The following table gives the calculated density of states near the Fermi level, distance to the site's neighbours and change in volume per atom of 11 point defects in crystals that contain platinum. The calculations were carried out with PBEsol in VASP.

| crystal | crystal structure | defect | DOS within 0.4 eV of the Fermi level (states/eV per atom) | mean distance to neighbours (Å) | change in volume (%) |
|---|---|---|---|---|---|
| LaInPt | P-62m | 16.7% Pb | 0.63 | 3.23 | 0.69 |
| FeNi6Pt | Fm-3m | Au-doped, cell of 32 atoms | 1.18 | 2.53 | 0.44 |
| Zn2AuPtGe2 | R3m | Si-doped, cell of 24 atoms | 0.37 | 2.79 | -0.77 |
| Ni3PtSi2Ge2 | Pm | 16.7% Cu | 0.33 | 2.64 | 1.44 |
| Al4CuPt | P4/mmm | Cd-doped, cell of 24 atoms | 0.34 | 2.70 | 3.13 |
| Nb3Pt | Pm-3n | 12.5% Fe | 1.00 | 2.81 | -0.66 |
| PdPt3Si4 | Pm | Au-doped, cell of 32 atoms | 0.27 | 2.70 | 0.74 |
| CaScPt4 | F-43m | Sr-doped, cell of 24 atoms | 0.68 | 3.19 | 0.84 |
| Ni2PtIrSi4 | Pm | 12.5% Ge | 0.31 | 2.45 | 1.20 |
| Fe2CoPt | P-6m2 | 11.1% Al | 1.16 | 2.63 | -0.77 |
| AlPtMo6 | Pm-3 | Ga-doped, cell of 32 atoms | 0.65 | 2.76 | -0.23 |

- The distance to the site's neighbours ranges from 2.45 Å for Ni2PtIrSi4 with 12.5% Ge to 3.23 Å for LaInPt with 16.7% Pb.
- The change in volume per atom and the distance to the site's neighbours do not appear to be related in any clear way for the crystals listed here.
- Averaged over the 3 crystals that contain nickel, the distance to the site's neighbours amounts to 2.54 Å. For the rest of the table the corresponding mean is 2.85 Å.